The substitution energy and distance to the site's neighbours in the following table were computed in GPAW with PBEsol, for 11 zirconium-doped crystals.

| crystal | crystal structure | defect | substitution energy (eV) | mean distance to neighbours (Å) |
|---|---|---|---|---|
| ScTaC2 | R-3m | Zr-doped, cell of 28 atoms | 0.408 | 2.27 |
| GeSe2 | – | Zr-doped, sheet, cell of 36 atoms | -2.915 | 2.68 |
| HfNbC2 | P4/mmm | Zr-doped, cell of 32 atoms | 0.113 | 2.27 |
| HfAl2 | P6_3/mmc | Zr-doped, cell of 36 atoms | -0.292 | 3.11 |
| YC2 | I4/mmm | Zr-doped, cell of 24 atoms | 0.603 | 2.50 |
| Ta3SiGe5 | C2 | Zr-doped, cell of 27 atoms | -0.913 | 2.80 |
| ScIn3N4 | Pm-3m | Zr-doped, cell of 32 atoms | 0.756 | 2.28 |
| AsI3 | – | Zr-doped, sheet, cell of 32 atoms | -2.592 | 2.86 |
| Ta2NbWC4 | P3m1 | Zr-doped, cell of 32 atoms | -0.269 | 2.28 |
| TiAlCu2 | Heusler | Zr-doped, cell of 32 atoms | -0.143 | 2.67 |
| Ti3NbAl2C2 | P3m1 | Zr-doped, cell of 32 atoms | 0.163 | 2.25 |

Zr-doped ScIn3N4 has the highest substitution energy in the table, 0.756 eV, and Zr-doped GeSe2 the lowest, -2.915 eV. As a rule, a larger distance to the site's neighbours goes with a lower substitution energy in this table, with some exceptions. Compare Zr-doped HfAl2 and Zr-doped GeSe2: the distance to the site's neighbours is larger for Zr-doped HfAl2 (3.11 Å, against 2.68 Å), but the substitution energy is higher (-0.292 eV, against -2.915 eV). A further case is Zr-doped YC2 compared with Zr-doped HfNbC2. Their distance to the site's neighbours values are 2.50 Å and 2.27 Å, so the larger distance to the site's neighbours belongs to Zr-doped YC2, while their substitution energy values are 0.603 eV and 0.113 eV, which means the substitution energy of Zr-doped YC2 is higher. If you separate the 5 crystals that contain carbon from the others, the mean substitution energy comes to 0.204 eV for them and -1.016 eV for the rest.